## The volume per atom and density of crystals that contain molybdenum from calculation

Here we turn to 7 crystals that contain molybdenum. Their volume per atom and density, as listed in the table, come from calculations with PET-MAD-S 1.6 performed in UPET. The column for mean atomic mass stands apart from the others, being derived from the formula rather than calculated.

| crystal | structure | volume per atom (Å³) | mean atomic mass (u) | density (g/cm³) |
|---|---|---|---|---|
| MoN | rock salt | 10.148 | 54.98 | 9.00 |
| WMo2TeO12 | P4 | 13.180 | 43.46 | 5.48 |
| W3MoO12 | P4 | 13.629 | 52.47 | 6.39 |
| Sr2CaMoO6 | Fm-3m | 14.018 | 40.73 | 4.82 |
| WMo4 | I4/m | 15.864 | 113.53 | 11.88 |
| NbW2Mo2 | Cm | 16.233 | 130.50 | 13.35 |
| CsLiMoO4 | I-4 | 20.322 | 42.83 | 3.50 |

A higher density generally goes along with a higher mean atomic mass in this table. The tendency is not without exceptions. Thus Sr2CaMoO6 has a higher density than CsLiMoO4 (4.82 g/cm³ against 3.50 g/cm³), yet its mean atomic mass is lower: 40.73 u compared with 42.83 u. Of the two, CsLiMoO4 has both the heavier atoms and the lower density. The volume per atom resolves this: 20.322 Å³ for CsLiMoO4, 14.018 Å³ for Sr2CaMoO6. With density defined as mass over volume per atom, the larger room per atom in CsLiMoO4 accounts for the difference. Of the crystals listed, 4 contain oxygen. Their mean density is 5.05 g/cm³, against 11.41 g/cm³ for the remainder. It should be kept in mind that calculations like these cannot tell whether all of the crystals can be made. Several exist only on paper.